### Computed minimum direct gaps for a set of crystals of space group Cm

For 14 crystals of space group Cm, the minimum direct gaps were calculated with HSE06@PBE in GPAW, and the table gathers the results. All geometries had first been relaxed with PBE, a different method from the one used here. Mean atomic masses are fixed by the formula alone and are not outputs of the calculations.

\begin{tabular}{lrr}
\hline
crystal & minimum direct gap (eV) & mean atomic mass (u) \\
\hline
Al6Sb2As3P & 1.62 & 55.1 \\
YGaIn2N4 & 1.39 & 55.5 \\
In2SiGeO7 & 3.96 & 40.2 \\
ZrTa2CdO8 & 5.03 & 57.8 \\
HfGeSn2N4 & 2.33 & 68.1 \\
Al5GaSbP5 & 1.57 & 40.1 \\
AlB5P6 & 2.22 & 22.2 \\
Al3GaIn4N8 & 1.73 & 45.1 \\
AlGa3Se6 & 1.27 & 71.0 \\
GeSnSb4Se8 & 0.51 & 93.6 \\
Ba3SrCl4O2 & 5.09 & 67.3 \\
Si11Sn & 1.14 & 35.6 \\
Ga3AlN4 & 3.49 & 36.5 \\
Al3Ga3As4P2 & 2.09 & 54.3 \\
\hline
\end{tabular}

Of all the crystals listed, Ba3SrCl4O2 has the largest minimum direct gap (5.09 eV) and GeSnSb4Se8 the smallest minimum direct gap (0.51 eV). Set against each other, the mean atomic masses and minimum direct gaps of these crystals scatter without a clear pattern. Averaged over the 3 crystals that contain oxygen, the minimum direct gap comes to 4.69 eV. For the others it is 1.76 eV.